In a series of GPAW calculations with LDA, the effective electron mass and band gap were determined for 20 crystals of four elements, and the table summarizes the outcome. The crystal structures were taken from an earlier relaxation with PBEsol. The mean atomic mass in the table is not a result of the calculations but follows directly from the chemical formula.

```
crystal     structure  electron mass (mₑ)  band gap (eV)  mean atomic mass (u)
Al2In3As4P         Cm               0.040            0.4                    73
ZnBeCdTe3        P3m1               0.100            1.1                    95
Li2LuYF8          I-4               0.575            7.2                    36
BeCd2PbSe4       Pmm2               0.173            0.6                    95
HfGeSn2O8        Pmmm               0.246            1.2                    51
K2PdBrCl3        Amm2               0.839            1.3                    53
Al3SbAsP           Cm               0.329            0.8                    51
Si2GeSnO8        C2/m               0.307            2.5                    31
KLiTa2O6           R3               0.914            2.8                    50
YGa2InO6        P-3m1               0.294            1.9                    44
MgAg2SiS4         I-4               0.213            1.6                    50
AlGaCdS4          I-4               0.227            2.3                    48
Mg2ZnCdO4        P4mm               0.250            0.6                    36
Sr2HfTiO6      P4/mmm               0.605            2.4                    50
YTaGe2O8        I-4m2               1.514            3.6                    45
AlGa3InAs5         C2               0.023            0.3                    73
MgCdSn2O6          R3               0.227            1.7                    47
Ga5InAs3P3         Cm               0.067            0.6                    65
Zn3Cd3SeS5       P3m1               0.115            1.0                    64
MgZnCdTe3      P6_3mc               0.086            0.9                    97
```

At the upper end of the effective electron mass values stands YTaGe2O8 with 1.514 mₑ, and at the lower end stands AlGa3InAs5 with 0.023 mₑ. As a rule, though not without exceptions, the crystals with a larger effective electron mass are also those with a larger band gap. Not all crystals follow the trend, as Al3SbAsP and MgAg2SiS4 show. The effective electron mass is larger for Al3SbAsP (0.329 mₑ versus 0.213 mₑ), but the band gap of Al3SbAsP, 0.8 eV, is smaller than that of MgAg2SiS4, 1.6 eV. Averaged over the 3 crystals that contain yttrium, the effective electron mass comes to 0.794 mₑ, compared with 0.280 mₑ for the others.